The 12 crystals of four elements in the following table are characterised by their volume per atom, maximum zone-centre phonon frequency without LO shift and minimum direct gap, each value being the result of a calculation with r2SCAN in the unnamed code.

| crystal | volume per atom (Å³) | max. phonon at Γ, no LO shift (cm⁻¹) | minimum direct gap (eV) |
|---|---|---|---|
| Pb6Te2Se3S (P3m1) | 30.69 | 198.9 | 0.7 |
| K2Li2GeSe4 (Fddd) | 26.75 | 403.8 | 1.9 |
| MgSnAsP (I2_12_12_1) | 26.28 | 338.5 | 1.4 |
| AlIn5As3P3 (P3m1) | 26.13 | 367.4 | 0.8 |
| Ca6BiSbN2 (Fm-3m) | 23.04 | 423.2 | 0.7 |
| Al2GaInP4 (P3m1) | 21.72 | 448.6 | 1.5 |
| Mg2Zn3SeS4 (R3m) | 21.43 | 407.6 | 2.3 |
| Al3GaAsP3 (Pmm2) | 21.04 | 464.4 | 1.9 |
| Cu3TeS3Cl (R3m) | 20.02 | 352.8 | 1.1 |
| Ba2TaBiO6 (I4/m) | 15.76 | 777.0 | 3.1 |
| Ba3Nb2ZnO9 (P-3m1) | 13.76 | 785.0 | 3.6 |
| TaNbH2O6 (R-3) | 8.92 | 1298.1 | 3.1 |

The largest volume per atom in the table belongs to Pb6Te2Se3S and the smallest to TaNbH2O6, the two values being 30.69 Å³ and 8.92 Å³. Comparing the volume per atom with the maximum zone-centre phonon frequency without LO shift, one finds that a larger volume per atom goes with a lower maximum zone-centre phonon frequency without LO shift in most of the table.

A departure from this tendency is seen for Ca6BiSbN2 and Cu3TeS3Cl. Of the two, Ca6BiSbN2 has the larger volume per atom, 23.04 Å³ compared with 20.02 Å³, whereas its maximum zone-centre phonon frequency without LO shift, 423.2 cm⁻¹, is higher than the 352.8 cm⁻¹ of Cu3TeS3Cl. Among the 3 crystals that contain oxygen, the volume per atom is 12.81 Å³ on average, while the remaining crystals give a mean of 24.12 Å³.